Calculated change in volume per atom and distance to the site's neighbours of point defects in crystals that contain germanium

Table 1 gives calculated values of change in volume per atom and distance to the site's neighbours for 18 point defects in crystals that contain germanium. The calculations used LDA and were run in GPAW.

\begin{tabular}{lrrrr}
\hline
crystal & crystal structure & defect & change in volume (\%) & mean distance to neighbours (Å) \\
\hline
Ge11Sn5 & P3m1 & 20\% Bi & 2.30 & 2.74 \\
BeGeAs2 & R3m & Te-doped, cell of 28 atoms & 2.28 & 2.61 \\
SrLi2GeS4 & I-42m & 25\% Cl, +0.8\% biaxial strain in the (001) plane & 2.21 & 2.52 \\
Ge3N4 & P6\_3/m & 12.5\% C & 2.18 & 1.91 \\
Ti3GeC2 & P6\_3/mmc & 25\% B & 2.08 & 2.17 \\
SiGe2 & Pmn2\_1 & Sn-doped, cell of 24 atoms & 1.86 & 2.55 \\
Si5Ge3 & Cm & Mg-doped, cell of 32 atoms & 1.42 & 2.54 \\
Ge5Se3S7 & P3m1 & 14.3\% Cl & 1.40 & 2.61 \\
SiGe3 & P3m1 & 12.5\% Bi, −0.75\% biaxial strain in the (0001) plane & 1.34 & 2.65 \\
Ge7Sn & Pmm2 & Bi-doped, cell of 32 atoms & 1.24 & 2.69 \\
Si7Ge & P-43m & Sb-doped, cell of 32 atoms & 1.04 & 2.55 \\
WMoSi3Ge & P4mm & Nb-doped, cell of 24 atoms & 0.97 & 2.62 \\
TaSi3Ge4 & P-43m & 16.7\% Al & 0.76 & 2.47 \\
Si7Ge3 & R3m & Ga-doped, cell of 30 atoms & 0.42 & 2.41 \\
Si9Ge & R3m & P-doped, cell of 40 atoms & -0.65 & 2.33 \\
Si2Ge & P3m1 & P-doped, cell of 24 atoms & -0.91 & 2.34 \\
SiGe & P3m1 & B-doped, cell of 36 atoms & -2.53 & 2.07 \\
NaGe3P3 & Pmc2\_1 & Li-doped, cell of 28 atoms & -2.56 & 2.85 \\
\hline
\end{tabular}

Li-doped NaGe3P3 shows the largest distance to the site's neighbours in the table, with 2.85 Å. Ge3N4 with 12.5% C lies at the other end, with 1.91 Å. The distance to the site's neighbours and the change in volume per atom do not appear to be related in any clear way in these data.